The table lists the formation energy and mean nearest-neighbour distance of 11 crystals that contain magnesium, calculated with MACE-MPA-0 in MACE 0.3.16.

| crystal | structure | formation energy (eV/atom) | mean nearest-neighbour distance (Å) |
|---|---|---|---|
| MgSn2PbO6 | P4/mmm | -1.57 | 2.1845 |
| MgZn4CdTe6 | C2 | -0.55 | 2.7113 |
| Mg3Pd3As4 | P-43m | -0.32 | 2.5711 |
| MgZn2CdTe4 | Cm | -0.58 | 2.7319 |
| MgCo6Si6 | P6/mmm | -0.42 | 2.3582 |
| Mg2ZnO3 | P3m1 | -2.37 | 1.9915 |
| Mg6HgS7 | R-3m | -1.20 | 2.6185 |
| La2MgCdAg4 | P4/mmm | -0.29 | 3.1477 |
| Mg3BeO4 | Cm | -2.69 | 1.8260 |
| MgCdPb2O4 | Pm | -1.52 | 2.1102 |
| Mg2ScTaO6 | Fm-3m | -2.64 | 2.1537 |

The formation energy mostly increases along with the mean nearest-neighbour distance, with some exceptions. One exception is MgZn2CdTe4 compared with Mg3Pd3As4. Its mean nearest-neighbour distance of 2.7319 Å exceeds the 2.5711 Å of Mg3Pd3As4, while its formation energy of -0.58 eV/atom is lower than the -0.32 eV/atom of Mg3Pd3As4.